What follows is a table of maximum shift of a host atom and defect formation energy for 20 point defects in crystals that contain silicon, computed with PET-OMAD-S in UPET 0.3.1.

| crystal | crystal structure | defect | max. shift of a host atom (Å) | defect formation energy (eV) |
|---|---|---|---|---|
| SiC | P6_3mc | Si-on-C antisite (site 2 of 2), cell of 32 atoms | 0.32 | 5.050 |
| Nb10Si6C | P-31m | Nb vacancy (site 3 of 3), cell of 33 atoms | 0.10 | 3.566 |
| Si9Ge | Cm | Si interstitial, cell of 31 atoms | 0.13 | 3.355 |
| TaW3Si8 | I4/mmm | Si vacancy (next to 5 Si, 2 Ta and 3 W), cell of 23 atoms | 0.09 | 2.529 |
| SiGe7Sn4 | P3m1 | Sn vacancy (site 3 of 4), cell of 35 atoms | 0.62 | 2.029 |
| CaSi2 | CdI2 type | C interstitial, cell of 28 atoms | 0.69 | 1.532 |
| Pd6Si2Ge | P3 | Pd vacancy (4-fold site), cell of 26 atoms | 0.25 | 1.519 |
| Si14GePb | P-42m | Cu interstitial, cell of 33 atoms | 0.15 | 1.393 |
| SiGe2Sn | Pmm2 | H interstitial, cell of 33 atoms | 0.51 | 0.937 |
| Si3Ge2C | Imm2 | C-on-Ge antisite, cell of 30 atoms | 0.38 | 0.833 |
| NbW2Si6 | C222 | W-on-Nb antisite, cell of 36 atoms | 0.02 | 0.782 |
| Si7C | P-43m | C-on-Si antisite (next to 1 C), cell of 32 atoms | 0.37 | 0.637 |
| Si2GeC | Cm | Si vacancy (site 1 of 6), cell of 35 atoms | 1.08 | 0.611 |
| TiPd2WSi4 | P4/mmm | Ti-on-Pd antisite (next to 2 Pd, 8 Si and 4 W), cell of 32 atoms | 0.23 | 0.565 |
| LiRh2Si2 | P4/mbm | Li-on-Si antisite, cell of 30 atoms | 0.17 | 0.334 |
| Ti3NbSi4 | Pmmm | Ti-on-Si antisite (site 1 of 2), cell of 32 atoms | 0.17 | 0.246 |
| Ti3TaSi4 | Pmmm | Ti-on-Si antisite (site 2 of 2), cell of 32 atoms | 0.19 | 0.205 |
| Si2GeSn | P3m1 | Sn-on-Si antisite (next to 3 Ge and 1 Si), cell of 32 atoms | 0.16 | 0.117 |
| Si3GeSn2 | P3m1 | Si-on-Ge antisite, cell of 24 atoms | 0.04 | 0.093 |
| SiGe | C2/m | Ge-on-Si antisite (site 3 of 3), cell of 36 atoms | 0.04 | 0.021 |

If you sort the crystals by maximum shift of a host atom, the defect formation energy jumps around without any clear trend.